### How crystals that contain cadmium compare in band gaps

The band gaps shown for these 18 crystals that contain cadmium are calculated values, obtained with TASK in GPAW 26.7.0. These calculations start from structures that had already been relaxed with PBEsol. Mean atomic masses are fixed by the formula alone and are not outputs of the calculations.

| crystal | mean atomic mass (u) | band gap (eV) |
|---|---|---|
| Cd2Hg8TeSeS8 (Pm) | 114.6 | 0.0 |
| Cd2AsCl (R3m) | 83.8 | 0.1 |
| Mg3Cd3Sb4 (P-42m) | 89.7 | 0.3 |
| CdO (rock salt) | 64.2 | 0.7 |
| CdO (zinc blende) | 64.2 | 0.8 |
| HgCdTe2 (P-4m2) | 142.1 | 0.9 |
| Mg4CdSnO6 (P-3m1) | 35.4 | 0.9 |
| Mg3Cd3As4 (P-42m) | 71.0 | 1.0 |
| CaCd2As2 (P-3m1) | 82.9 | 1.5 |
| SrCd2P2 (P-3m1) | 74.9 | 1.8 |
| Zn2Cd2TeSe3 (P3m1) | 90.0 | 1.9 |
| CdSe (wurtzite) | 95.7 | 2.1 |
| MgZnCdTe3 (P3m1) | 97.5 | 2.3 |
| Zn4CdTe5 (Cm) | 101.2 | 2.3 |
| Be2Cd2TeSe3 (P3m1) | 75.9 | 2.5 |
| ZnBe3Cd2Te3Se3 (P31m) | 78.1 | 2.6 |
| Zn3CdS4 (P-43m) | 54.6 | 3.4 |
| Al2CdSe4 (I-4) | 68.9 | 3.7 |

At the top stands Al2CdSe4, whose band gap of 3.7 eV is the largest in the table. At the other end lies Cd2Hg8TeSeS8, at 0.0 eV. Knowing the mean atomic mass of a crystal here says little about its band gap.